# Calculated surface energy and mean nearest-neighbour distance of films that contain palladium

The table lists surface energy and mean nearest-neighbour distance for 7 films that contain palladium, calculated with MACE-MPA-0 in MACE.

```
crystal,crystal structure,film,surface energy (J/m²),mean nearest-neighbour distance (Å)
Pd3Ir2(001),Immm,13.6 Å,1.748,2.7118
PdPtW(100),Imm2,6.9 Å,2.632,2.6704
Fe3CoNiPd(010),Amm2,3.7 Å,1.820,2.4355
PdPtSi2(001),P2_1/m,18.2 Å,1.353,2.4338
NiPdSiGe(100),Pmn2_1,5.2 Å,1.296,2.3603
NiPdSi4(11-20),R-3m,5.9 Å,1.091,2.3566
Ni3Pd2PtSi3(010),Amm2,10.5 Å,1.659,2.3506
```

NiPdSi4(11-20) has the lowest surface energy in the table, at 1.091 J/m². The highest surface energy, 2.632 J/m², is found for PdPtW(100). Crystals with a larger mean nearest-neighbour distance tend to have a higher surface energy. An exception is NiPdSiGe(100): its mean nearest-neighbour distance is larger than that of Ni3Pd2PtSi3(010) (2.3603 Å against 2.3506 Å), but its surface energy is lower (1.296 J/m² against 1.659 J/m²). Among the 4 crystals that contain silicon, the surface energy averages 1.350 J/m². The other crystals average 2.067 J/m².